Crystals of space group R3m: band gaps

We calculate the band gaps of 14 crystals of space group R3m with revPBE in Quantum ESPRESSO and collect the values in the table below. A relaxation with PBEsol provides the crystal structures used here. We obtain the mean atomic mass from the formula, not from the calculations. Band gaps calculated with revPBE are usually smaller than measured ones. Such calculations leave open whether all these crystals can be made, and several of them exist only as calculated structures.

| crystal | mean atomic mass (u) | band gap (eV) |
|---|---|---|
| TlBiTeSe | 155.0 | 0.266 |
| Ta3AlRu8 | 114.9 | 0.000 |
| In2AsP | 83.9 | 0.179 |
| Ga2AsP | 61.3 | 1.109 |
| Ba3TiMoO8 | 52.6 | 2.913 |
| GaInCdO4 | 51.6 | 0.857 |
| InBP2 | 46.9 | 0.000 |
| Si7Ge2Sn | 46.1 | 0.166 |
| InCuO3 | 45.3 | 0.000 |
| Si3GeSn2C4 | 44.2 | 0.000 |
| Al2AsP | 40.0 | 1.428 |
| YSc2GaN4 | 38.1 | 0.563 |
| Al2InB2N5 | 26.0 | 0.993 |
| B2PN | 16.7 | 0.286 |

The series Al2AsP 1.428 eV, Ga2AsP 1.109 eV, In2AsP 0.179 eV replaces one element by the next heavier member of its group, and the band gap decreases each time. Knowing the band gap tells us little about the mean atomic mass here.